The table below gives the density of states near the Fermi level, distance to the site's neighbours and change in volume per atom of 7 point defects in crystals that contain copper. All values were obtained from r2SCAN calculations carried out in VASP.

```json
[
  {"crystal": "Ti2Cu", "crystal structure": "I4/mmm", "defect": "20% Au", "DOS within 0.4 eV of the Fermi level (states/eV per atom)": 0.66, "mean distance to neighbours (Å)": 2.8254, "change in volume (%)": 2.6},
  {"crystal": "LaCu5", "crystal structure": "P6/mmm", "defect": "16.7% Hf", "DOS within 0.4 eV of the Fermi level (states/eV per atom)": 0.56, "mean distance to neighbours (Å)": 3.0669, "change in volume (%)": -2.5},
  {"crystal": "KCu4Se3", "crystal structure": "P4/mmm", "defect": "Cs-doped, cell of 32 atoms", "DOS within 0.4 eV of the Fermi level (states/eV per atom)": 0.49, "mean distance to neighbours (Å)": 3.5372, "change in volume (%)": 2.5},
  {"crystal": "CuSn", "crystal structure": "NiAs type", "defect": "Sb-doped, cell of 32 atoms", "DOS within 0.4 eV of the Fermi level (states/eV per atom)": 0.31, "mean distance to neighbours (Å)": 2.6901, "change in volume (%)": 0.2},
  {"crystal": "Al2CuAg", "crystal structure": "Pmm2", "defect": "25% In", "DOS within 0.4 eV of the Fermi level (states/eV per atom)": 0.31, "mean distance to neighbours (Å)": 2.8922, "change in volume (%)": 4.3},
  {"crystal": "AlCu2Ag", "crystal structure": "Pm", "defect": "12.5% Au", "DOS within 0.4 eV of the Fermi level (states/eV per atom)": 0.27, "mean distance to neighbours (Å)": 2.7270, "change in volume (%)": 0.0},
  {"crystal": "Cu2Se", "crystal structure": "Cmcm", "defect": "25% As", "DOS within 0.4 eV of the Fermi level (states/eV per atom)": 0.18, "mean distance to neighbours (Å)": 2.3545, "change in volume (%)": -1.1}
]
```

At 0.66 states/eV per atom, the density of states near the Fermi level of Ti2Cu with 20% Au is the highest in the set. The lowest value, 0.18 states/eV per atom, belongs to Cu2Se with 25% As. The density of states near the Fermi level and the distance to the site's neighbours broadly increase together across the table. The comparison of Ti2Cu with 20% Au with Cs-doped KCu4Se3 runs counter to this trend. Although Ti2Cu with 20% Au has the higher density of states near the Fermi level of the two (0.66 states/eV per atom against 0.49 states/eV per atom), its distance to the site's neighbours is smaller (2.8254 Å against 3.5372 Å).